## Effective hole mass, volume per atom, formation energy and density across crystals of four elements

Each row is one of 9 crystals of four elements. The columns give effective hole mass, volume per atom, formation energy and density. Every value was calculated with PBEsol, using GPAW.

```
crystal              hole mass (mₑ)  volume per atom (Å³)  formation energy (eV/atom)  density (g/cm³)
Hf4Ni4GeSn3 (P-43m)            0.54                  17.8                      −0.704             10.7
LaLuTa2O8 (C2)                 2.02                  12.6                      −3.249              8.8
MgPbSeS (R3m)                  0.28                  22.9                      −0.910              6.2
GaInSeS (P2_1)                 0.42                  22.3                      −0.517              5.5
Al2GaIn4As7 (C2)               0.07                  25.7                      −0.276              5.1
NaLiAs2Se4 (Cm)                0.42                  22.4                      −0.519              4.6
Mg2TiGeO6 (R3)                 1.59                  10.0                      −2.601              4.4
AlGaIn2S6 (Cm)                 0.92                  21.8                      −0.690              4.0
Cs2LiGaCl6 (P4/mmm)            1.50                  25.9                      −1.647              3.6
```

The formation energy and the effective hole mass tend to move in opposite directions. Crystals with a higher formation energy mostly have a smaller effective hole mass. The trend fails for AlGaIn2S6 and MgPbSeS. By formation energy, AlGaIn2S6 is ahead: −0.690 eV/atom against −0.910 eV/atom. By effective hole mass, the result is larger for AlGaIn2S6: 0.92 mₑ against 0.28 mₑ. The formation energy spans from −3.249 eV/atom for LaLuTa2O8 to −0.276 eV/atom for Al2GaIn4As7. Of the crystals listed, 3 contain indium. On average, their formation energy is −0.494 eV/atom. For the others it is −1.605 eV/atom.